# The maximum shift of a host atom and density of states near the Fermi level of point defects in crystals that contain boron from calculation

Calculated values of maximum shift of a host atom and density of states near the Fermi level for 14 point defects in crystals that contain boron are collected in the table. All calculations used PBEsol and were run in VASP.

| crystal | crystal structure | defect | max. shift of a host atom (Å) | DOS within 0.4 eV of the Fermi level (states/eV per atom) |
|---|---|---|---|---|
| MgSi2B2 | Pnnm | Si-on-Mg antisite, cell of 30 atoms | 0.548 | 0.3 |
| LaB6 | Pm-3m | O interstitial, cell of 29 atoms | 0.355 | 0.1 |
| Ti2ReB2 | P4/mbm | B interstitial, cell of 31 atoms | 0.307 | 0.3 |
| La4B2N5 | C2/m | La vacancy (10-fold site), cell of 32 atoms | 0.290 | 0.2 |
| LaNi2B2C | I4/mmm | C vacancy, cell of 29 atoms | 0.263 | 0.4 |
| NiB | Cmcm | He interstitial, cell of 25 atoms | 0.211 | 0.3 |
| VB2 | P6/mmm | N interstitial, cell of 25 atoms | 0.178 | 0.4 |
| Sc2BC2 | I4/mmm | He interstitial, cell of 26 atoms | 0.151 | 0.3 |
| CeB6 | Pm-3m | B vacancy, cell of 27 atoms | 0.093 | 0.7 |
| ReB2 | P6_3/mmc | B-on-Re antisite, cell of 54 atoms | 0.066 | 0.2 |
| MoB2 | R-3m | H interstitial, cell of 25 atoms | 0.063 | 0.3 |
| MnB2 | P6/mmm | B vacancy, cell of 23 atoms | 0.056 | 0.3 |
| HfB2 | P6/mmm | H interstitial, +1.6% biaxial strain in the (0001) plane, cell of 25 atoms | 0.049 | 0.1 |
| VReB4 | P-6m2 | Re vacancy, cell of 23 atoms | 0.033 | 0.5 |

No consistent trend links the maximum shift of a host atom to the density of states near the Fermi level here. At the top of the maximum shift of a host atom scale stands the Si-on-Mg antisite in MgSi2B2 with 0.548 Å, at the bottom the Re vacancy in VReB4 with 0.033 Å. Splitting the table into the 3 crystals that contain lanthanum and the rest gives a mean maximum shift of a host atom of 0.303 Å for the first group and 0.160 Å for the second.